### Crystals that contain sodium compared by lattice thermal conductivity at 300 K, electronic permittivity and linear thermal expansion coefficient at 300 K

Below are 8 crystals that contain sodium with their lattice thermal conductivity at 300 K, electronic permittivity and linear thermal expansion coefficient at 300 K, as calculated using Quantum ESPRESSO 7.5 with PBEsol.

```
crystal      structure  lattice thermal conductivity at 300 K (W/(m K))  electronic relative permittivity  linear thermal expansion at 300 K (×10⁻⁶/K)
NaNbS2        P6_3/mmc                                               14                            11.157                                           11
NaNbO2        P6_3/mmc                                               31                             8.045                                            9
NaRhO2            R-3m                                               37                             6.805                                           11
Na2Se     antifluorite                                                4                             3.986                                           27
NaScO2            R-3m                                               12                             3.853                                           13
NaCl         rock salt                                                5                             2.570                                           38
Cs2NaYF6         Fm-3m                                                1                             2.338                                           32
NaF          rock salt                                               15                             1.893                                           32
```

Linear thermal expansion coefficient at 300 K ranges from 9 ×10⁻⁶/K for NaNbO2 up to 38 ×10⁻⁶/K for NaCl. As a general tendency, a higher electronic permittivity goes with a smaller linear thermal expansion coefficient at 300 K in this table.

Compare NaCl with NaF. The electronic permittivity of NaCl is higher (2.570 against 1.893), yet its linear thermal expansion coefficient at 300 K (38 ×10⁻⁶/K) is larger than that of NaF (32 ×10⁻⁶/K). Of the crystals in the table, 3 contain oxygen. Their mean linear thermal expansion coefficient at 300 K is 11 ×10⁻⁶/K, compared with 28 ×10⁻⁶/K for the remainder.